# Computed bulk modulus and elastic constant C33 of elemental crystals

The table below lists the bulk modulus and elastic constant C33 of 9 elemental crystals, all calculated with PBEsol in GPAW.

```
crystal,structure,bulk modulus (GPa),C33 (GPa)
Te,P3_221,37.36,90.44
S,P3_121,12.93,120.74
Si,I4/mmm,85.63,186.60
C,R-3,389.29,933.97
Pd,hcp,207.02,307.87
Sn,I4_1/amd,57.42,98.47
Be,hcp,124.01,373.56
Ca,P6_3/mmc,18.17,42.75
S,P3_221,13.10,121.06
```

- The highest elastic constant C33 in the table belongs to C, at 933.97 GPa, and the lowest to Ca, at 42.75 GPa.
- If we compare the elastic constant C33 with the bulk modulus, we find that the two rise together for the most part.
- S (P3_121) does not fit this tendency: its elastic constant C33 is higher than that of Te (120.74 GPa against 90.44 GPa), yet its bulk modulus is lower (12.93 GPa against 37.36 GPa).